Below are calculated electron affinity and band gap for 12 films that contain aluminium. The values come from PBEsol calculations run in the unnamed plane-wave code.

```
crystal             crystal structure    film  electron affinity (eV)  band gap (eV)
Al4SbP3(11-20)                    R3m   8.0 Å                    4.41           0.80
GaAlP2(11-20)                     R3m   7.7 Å                    4.37           1.22
AlInAs2(11-20)                    R3m  10.4 Å                    4.33           0.80
AlAgS2(11-20)                    P3m1  12.2 Å                    4.32           1.49
AlGaIn2As3P(010)                   Cm  10.3 Å                    4.28           0.83
Al3InN4(11-20)                   P3m1   4.8 Å                    4.14           1.14
AlIn2P3(11-20)                   P3m1   8.1 Å                    4.10           1.34
AlGa2In3As3P3(010)                 Cm  18.3 Å                    4.10           0.77
Ga3AlN4(010)                       Cm   6.3 Å                    3.89           2.05
Al2GaIn2P5(11-20)                 R3m   4.0 Å                    3.77           1.93
Li3Al2GaO6(010)                  C2/m  12.8 Å                    2.53           3.49
NaAlO2(11-20)                    R-3m   5.7 Å                    1.99           3.65
```

The band gap ranges from 0.77 eV for AlGa2In3As3P3(010) to 3.65 eV for NaAlO2(11-20). A larger electron affinity mostly goes with a smaller band gap.

GaAlP2(11-20) and AlGa2In3As3P3(010) do not follow this: GaAlP2(11-20) has the larger electron affinity (4.37 eV against 4.10 eV), but its band gap is larger (1.22 eV against 0.77 eV). Crystals that contain arsenic, 3 in total, average 0.80 eV in band gap. The remaining crystals average 1.90 eV.